## Change in volume per atom, substitution energy and distance to the site's neighbours calculated for point defects in crystals that contain germanium

Using MACE 0.3.16, the change in volume per atom, substitution energy and distance to the site's neighbours were calculated at the MACE-MPA-0 level for 15 point defects in crystals that contain germanium, and the values are summarised in the following table.

| crystal | crystal structure | defect | change in volume (%) | substitution energy (eV) | mean distance to neighbours (Å) |
|---|---|---|---|---|---|
| WMoSi2Ge2 | Amm2 | Zr-doped, cell of 36 atoms | 1.4 | -0.39 | 2.74 |
| Si2GeN4 | P1 | In-doped, cell of 28 atoms | 2.8 | 2.45 | 2.06 |
| ZnGeN2 | Pna2_1 | Cu-doped, cell of 32 atoms | -0.3 | 1.83 | 2.09 |
| Sc2Au2GeSn | P-4m2 | Mn-doped, cell of 24 atoms | -0.9 | 2.35 | 2.68 |
| Si3Ge3N8 | Pm | S-doped, cell of 28 atoms | 2.9 | 2.29 | 2.22 |
| Ge2SnTeSe2 | P3m1 | In-doped, cell of 24 atoms | -0.8 | 0.02 | 2.92 |
| Al3Pd4Ge | R3 | Ga-doped, cell of 32 atoms | -0.2 | -0.57 | 2.63 |
| Cu2GeSe3 | Imm2 | As-doped, cell of 30 atoms | -0.4 | 0.77 | 2.38 |
| Si6GeC5 | Cm | As-doped, cell of 48 atoms | -0.2 | -0.87 | 2.29 |
| Si7Ge | R3 | As-doped, cell of 32 atoms | 0.0 | -0.14 | 2.48 |
| Si3Ge5Sn2 | R3m | Bi-doped, cell of 30 atoms | 0.6 | 0.57 | 2.71 |
| Si3Ge | R-3m | N-doped, cell of 32 atoms | -3.7 | 0.85 | 2.05 |
| AlCuGeSe4 | I-4 | Zn-doped, cell of 35 atoms | 0.0 | 0.95 | 2.48 |
| TiNbSiGe | Cm | Mn-doped, cell of 32 atoms | -0.5 | 1.12 | 2.87 |
| Si5GeN8 | Pm | O-doped, cell of 42 atoms | 0.3 | -1.88 | 1.85 |

At 2.92 Å, the distance to the site's neighbours of In-doped Ge2SnTeSe2 is the largest in the set. The smallest value, 1.85 Å, belongs to O-doped Si5GeN8. The distance to the site's neighbours gives no useful indication of the change in volume per atom for the crystals listed here.